**Table of calculated net spin moment per atom and formation energy: crystals of space group R-3m that contain oxygen**

The table reports net spin moment per atom and formation energy for 13 crystals of space group R-3m that contain oxygen. These values were not measured but calculated, with PBE+U in VASP.

\begin{tabular}{lrr}
\hline
crystal & net moment per atom (μB) & formation energy (eV/atom) \\
\hline
Li4Mn3BiO8 & 0.849 & -1.946 \\
Cr3NiAg2O8 & 0.571 & -1.546 \\
Y3Mn4BiO14 & 0.545 & -2.613 \\
Co3Cu2MoO8 & 0.500 & -1.342 \\
YCr4Bi3O14 & 0.364 & -2.128 \\
Na3CrNi3O8 & 0.333 & -1.492 \\
Fe5BiO8 & 0.211 & -1.557 \\
Ca4CrRe2O12 & 0.105 & -2.674 \\
Rb2VTe3O12 & 0.056 & -1.832 \\
Ni2Sn2PbO8 & 0.000 & -1.208 \\
Li4ScCo3O8 & 0.000 & -2.119 \\
Li2VCo3O8 & 0.000 & -1.827 \\
BaCr2Mo2O11 & 0.000 & -2.124 \\
\hline
\end{tabular}

A similar formation energy does not imply a similar net spin moment per atom, as shown by YCr4Bi3O14 (−2.128 eV/atom, 0.364 μB) and BaCr2Mo2O11 (−2.124 eV/atom, 0.000 μB). For the crystals considered here, formation energy and net spin moment per atom vary largely independently of each other. When the table is divided into the 4 crystals that contain bismuth and the others, mean net spin moments per atom of 0.492 μB and 0.174 μB are found, respectively. Whether all of these crystals can be made is not shown by calculations of this kind, and several exist only on paper.